### Data set of crystals of space group C2 with volume per atom and lattice parameter c

Each row holds one of 18 crystals of space group C2, together with its volume per atom and lattice parameter c. The values come from r2SCAN+rVV10 calculations run in the unnamed plane-wave code.

```
crystal     volume per atom (Å³)   c (Å)
Li4VCO6                     9.54  5.5000
Li4TiCO6                    9.77  5.5551
YScAl3GaN6                 10.03  5.2745
CoPd5C2                    12.34  5.6303
NiPd5C2                    12.45  5.5696
LaYNb2O8                   12.97  5.1400
Pd5PtC2                    13.06  5.5870
AuPd5C2                    13.35  5.5326
ZrWO5                      14.32  5.4573
ZrRuSi2Ge2                 15.24  5.0699
Nb3AsP2                    16.39  7.5270
Ga2Cu2Se3S                 20.69  5.5005
Cd2Ge2AsP3                 22.86  5.8146
VCrP2Se8                   23.74  6.4385
CuAuSn6Bi2                 25.41  6.4924
AuPdSn6Bi2                 25.48  6.5205
AuPtSn6Bi2                 25.49  6.5191
NbI2O                      27.10  7.5281
```

At the top end of the lattice parameter c range stands NbI2O with 7.5281 Å. The bottom end is ZrRuSi2Ge2 with 5.0699 Å. On the whole, volume per atom follows lattice parameter c: where the lattice parameter c is larger, the volume per atom tends to be larger. For Li4TiCO6 and ZrRuSi2Ge2 the tendency is reversed: lattice parameter c 5.5551 Å against 5.0699 Å, volume per atom 9.77 Å³ against 15.24 Å³, so Li4TiCO6 has the larger lattice parameter c but the smaller volume per atom.